Here are 13 phosphorus vacancies, each with its defect formation energy, outward shift of the neighbours and maximum shift of a host atom. None of these numbers is measured. They come from MACE-MPA-0 calculations that I ran in MACE 0.3.16.

\begin{tabular}{lrrrrr}
\hline
crystal & crystal structure & defect & defect formation energy (eV) & mean outward shift of neighbours (Å) & max. shift of a host atom (Å) \\
\hline
InPt5P & P4/mmm & P vacancy, cell of 27 atoms & 2.825 & -0.057 & 0.057 \\
RuP2 & Pnnm & P vacancy, cell of 23 atoms & 2.188 & 0.087 & 0.109 \\
GaIn2P3 & P3m1 & P vacancy (next to 1 Ga and 3 In), +0.5\% biaxial strain in the (0001) plane, cell of 23 atoms & 1.660 & -0.350 & 0.386 \\
TaNb7As2P6 & Cm & P vacancy (site 1 of 6), cell of 31 atoms & 3.450 & 0.031 & 0.049 \\
Al3GaAsP3 & Pmm2 & P vacancy (site 3 of 3), cell of 31 atoms & 3.170 & -0.304 & 0.388 \\
In2AsP & R3m & P vacancy (site 2 of 2), cell of 31 atoms & 1.846 & -0.328 & 0.514 \\
AlGaSbP & R3m & P vacancy, cell of 27 atoms & 2.231 & -0.433 & 1.715 \\
ZrRuP & P-62m & P vacancy (next to 6 Ru and 3 Zr), cell of 26 atoms & 2.651 & -0.031 & 0.445 \\
AlGaIn2P4 & Cm & P vacancy (site 5 of 8), cell of 31 atoms & 1.816 & -0.310 & 0.561 \\
TaWMo2P4 & Cm & P vacancy (next to 3 Mo and 3 W), cell of 23 atoms & 2.571 & 0.037 & 0.070 \\
BPO4 & I-4 & P vacancy, cell of 29 atoms & 12.014 & -0.273 & 0.807 \\
GaNi7P2 & I4/mmm & P vacancy, cell of 49 atoms & 3.139 & -0.055 & 0.080 \\
In6P5N & C222 & P vacancy (site 1 of 3), cell of 23 atoms & 1.782 & -0.189 & 0.559 \\
\hline
\end{tabular}

I see a general tendency for the outward shift of the neighbours to be smaller when the maximum shift of a host atom is larger. It is a tendency, not a law. The tendency does not hold for the P vacancy in BPO4 compared with the P vacancy in GaIn2P3. Although the maximum shift of a host atom of the P vacancy in BPO4 is larger (0.807 Å against 0.386 Å), its outward shift of the neighbours, -0.273 Å, is larger than the -0.350 Å of the P vacancy in GaIn2P3. Of all the crystals in the table, the P vacancy in AlGaSbP has the largest maximum shift of a host atom, 1.715 Å. The smallest maximum shift of a host atom, 0.049 Å, belongs to the P vacancy in TaNb7As2P6. Averaging the maximum shift of a host atom gives 0.888 Å for the 3 crystals that contain aluminium and 0.308 Å for all the others.